For 9 crystals of space group R3m that contain phosphorus we calculated the band gaps with HSE06, using VASP, and the results are collected in the following table. Before these calculations, the structures were relaxed with a different method, LDA. The mean atomic mass in the table is not a result of the calculations. It follows directly from the formula.

| crystal | mean atomic mass (u) | band gap (eV) |
|---|---|---|
| GaInAsP | 73 | 0.9 |
| AlB3As2P2 | 34 | 0.9 |
| AlGa4As3P2 | 59 | 1.9 |
| Al2Ga3As2P3 | 51 | 1.9 |
| AlInP2 | 51 | 2.0 |
| Al3GaAsP3 | 40 | 2.0 |
| Al3Ga2P5 | 38 | 2.2 |
| Ga3PO7 | 32 | 5.7 |
| Sc3PO7 | 25 | 6.8 |

On the whole, the mean atomic mass goes down as the band gap goes up: where the band gap is larger, the mean atomic mass tends to be lower. Not every pair fits. AlInP2 has a band gap of 2.0 eV and AlB3As2P2 one of 0.9 eV, so the band gap of AlInP2 is larger, but the mean atomic mass of AlInP2 is higher: 51 u, compared with 34 u for AlB3As2P2. Taking only the 5 crystals that contain arsenic, we get a mean band gap of 1.5 eV. The other crystals give 4.2 eV.